Table of density and volume per atom for elemental crystals

Calculations with r2SCAN in the unnamed plane-wave code gave the density and volume per atom shown below for 8 elemental crystals.

| crystal | density (g/cm³) | volume per atom (Å³) |
|---|---|---|
| Ga (I4/mmm) | 6.5 | 17.9 |
| Cs (P-1) | 1.8 | 121.4 |
| H (I4/mmm) | 0.1 | 15.6 |
| Ir (I4_1/amd) | 20.1 | 15.9 |
| Al (I4/mmm) | 2.7 | 16.4 |
| C (Pm-3n) | 2.7 | 7.4 |
| Re (hcp) | 21.0 | 14.7 |
| V (Fmmm) | 6.2 | 13.7 |

The extremes of volume per atom are 121.4 Å³ for Cs and 7.4 Å³ for C. Sorting by volume per atom gives no clear ordering of the density. Dividing the mean atomic mass in u by the volume per atom in Å³ and multiplying by 1.6605 yields the density in g/cm³. With a volume per atom of 15.6 Å³ for H and 15.9 Å³ for Ir, the two are almost equal in volume per atom. Their density, at 0.1 g/cm³ and 20.1 g/cm³, is not.